## Distance to the site's neighbours and change in volume per atom across point defects in crystals that contain iridium

The table below holds calculated values of distance to the site's neighbours and change in volume per atom for 10 point defects in crystals that contain iridium. All of them come from PBEsol runs in VASP 6.6.1.

| crystal | crystal structure | defect | mean distance to neighbours (Å) | change in volume (%) |
|---|---|---|---|---|
| Na2IrO3 | C2/m | 25% Al | 1.9664 | -2.32 |
| Ir2SbAsS2 | P2_1 | Si-doped, cell of 24 atoms | 2.3975 | -2.01 |
| IrRu3 | P-3m1 | 25% Fe | 2.6178 | -1.46 |
| Ir2Se3 | Pbcn | 6.25% Co | 2.4213 | -0.74 |
| LaIr2 | cubic Laves | Ca-doped, cell of 24 atoms | 3.1777 | -0.56 |
| Al3CuIr2Ru2 | I-4m2 | 8.33% Ge | 2.5593 | 0.12 |
| IrSn2 | fluorite | 6.25% Sb | 2.7313 | 0.15 |
| IrSi | P2_13 | Zn-doped, cell of 32 atoms | 2.7362 | 0.84 |
| Ti3IrSi4 | Pm | 25% Ge | 2.5998 | 2.46 |
| IrRu5 | P-6m2 | 20% Ag | 2.7843 | 4.09 |

Na2IrO3 with 25% Al shows the smallest distance to the site's neighbours, 1.9664 Å, and Ca-doped LaIr2 the largest, 3.1777 Å. A larger change in volume per atom tends to go with a larger distance to the site's neighbours. Ti3IrSi4 with 25% Ge breaks the pattern relative to Ca-doped LaIr2. Its change in volume per atom is larger (2.46 % against -0.56 %), and still its distance to the site's neighbours is smaller (2.5998 Å against 3.1777 Å). The tendency fails again for Al3CuIr2Ru2 with 8.33% Ge against IrRu3 with 25% Fe. With 0.12 %, Al3CuIr2Ru2 with 8.33% Ge has a larger change in volume per atom than IrRu3 with 25% Fe with -1.46 %, while its distance to the site's neighbours, 2.5593 Å, is smaller than the 2.6178 Å of IrRu3 with 25% Fe.